# Surface energy and mean nearest-neighbour distance across films that contain oxygen

The table below lists the surface energy and mean nearest-neighbour distance of 17 films that contain oxygen, all calculated with MACE-MPA-0+D3(BJ) in MACE.

| crystal | crystal structure | film | surface energy (J/m²) | mean nearest-neighbour distance (Å) |
|---|---|---|---|---|
| CaMgO4(001) | P2_1/c | 5.2 Å | 0.9 | 1.737 |
| GeSnO4(110) | I4_1md | 9.2 Å | 1.3 | 1.905 |
| ScInO3(11-20) | P3m1 | 10.1 Å | 1.7 | 2.073 |
| GeO2(100) | Pbcn | 8.7 Å | 1.9 | 1.852 |
| MgZnO2(10-10) | R-3m | 4.4 Å | 2.3 | 1.922 |
| NbBiO4(010) | P2/c | 17.2 Å | 0.7 | 1.997 |
| Ag2O3(010) | Fdd2 | 12.8 Å | 1.1 | 2.018 |
| YTaO4(001) | P2_1 | 5.4 Å | 2.2 | 2.035 |
| ScGaO3(100) | C2/m | 19.0 Å | 0.8 | 1.897 |
| ZnCdO2(11-20) | P3m1 | 5.2 Å | 0.9 | 1.987 |
| TaNO(010) | P2_1/c | 5.1 Å | 3.2 | 1.910 |
| Sb2O3(001) | Pccn | 8.1 Å | 0.9 | 2.014 |
| HfSiO4(110) | I4_1/amd | 9.3 Å | 1.6 | 1.721 |
| Nb2O5(100) | C2/m | 13.0 Å | 0.9 | 1.885 |
| TiSiO4(010) | Cmmm | 9.4 Å | 1.4 | 1.816 |
| Ga2O3(0001) | R-3c | 6.7 Å | 1.3 | 1.874 |
| MgZnCdO3(11-20) | P3m1 | 6.7 Å | 1.2 | 1.967 |

TaNO(010) shows the highest surface energy in this set, 3.2 J/m², and NbBiO4(010) the lowest, 0.7 J/m². In this table the mean nearest-neighbour distance and the surface energy show no clear relation to each other. ScGaO3(100) and TaNO(010) have nearly the same mean nearest-neighbour distance, 1.897 Å and 1.910 Å, yet their surface energy differs clearly, at 0.8 J/m² and 3.2 J/m².